**Calculated values of density and mean nearest-neighbour distance for crystals of space group I4/mmm**

This table gives the density and mean nearest-neighbour distance of 19 crystals of space group I4/mmm. All values were calculated with LDA using GPAW.

```
crystal,density (g/cm³),mean nearest-neighbour distance (Å)
NbGe2,8.46,2.7308
Ta2V,14.57,2.6896
SrPd2Ge2,7.83,2.6499
BaZn2Si2,5.60,2.6472
BaCu2Se2,6.99,2.6228
Al2Cu,4.69,2.5717
AlCu2,7.18,2.4929
LuRu2Si2,9.25,2.4879
BeAu2,16.11,2.4866
LuPd2Si2,9.30,2.4785
SrFe2As2,6.86,2.4554
YCo2Si2,6.28,2.3770
ScNi2Si2,5.50,2.3600
SrFe2P2,5.62,2.3561
ScZr2C3,5.94,2.2990
K2CaH4,1.61,2.2958
Ta2VC3,12.23,2.1173
HfH2,12.02,2.0172
YC2,4.78,1.6640
```

For these crystals, knowing the mean nearest-neighbour distance says little about the density. The mean nearest-neighbour distance of AlCu2 (2.4929 Å) is close to that of BeAu2 (2.4866 Å), whereas the density is 7.18 g/cm³ for AlCu2 and 16.11 g/cm³ for BeAu2.